Density and volume per atom of crystals that contain tin

The density and volume per atom tabulated here were calculated for 10 crystals that contain tin. The calculations used PET-OMAD-S and were run in UPET 0.3.1. The mean atomic mass listed here requires no calculation beyond averaging the atomic masses in the formula.

| crystal | structure | mean atomic mass (u) | density (g/cm³) | volume per atom (Å³) |
|---|---|---|---|---|
| SnC | R3m | 65 | 6.809 | 15.939 |
| Ti3Sn | P6_3/mmc | 66 | 6.280 | 17.341 |
| SiGeSn | Imm2 | 73 | 4.799 | 25.308 |
| SiSn | Iba2 | 73 | 5.037 | 24.195 |
| Zr2SnC | P6_3/mmc | 78 | 7.399 | 17.570 |
| Ge2SnTe3 | Cm | 108 | 6.439 | 27.801 |
| CdCu2SnTe4 | I-4 | 109 | 6.098 | 29.566 |
| In2Ag2Sn | Cm | 113 | 8.689 | 21.560 |
| Sn2Pb | antifluorite | 148 | 7.493 | 32.845 |
| Au2SnTe3 | Imm2 | 149 | 7.717 | 32.115 |

On balance, a larger volume per atom goes with a higher mean atomic mass in this set. An exception is SiGeSn compared with In2Ag2Sn: although the volume per atom of SiGeSn is larger (25.308 Å³ against 21.560 Å³), its mean atomic mass is lower (73 u against 113 u). If the table is divided according to whether the crystals contain tellurium, the 3 that do have a mean volume per atom of 29.827 Å³ and the rest 22.108 Å³. In terms of volume per atom, Sn2Pb (32.845 Å³) and SnC (15.939 Å³) mark the two ends of the range.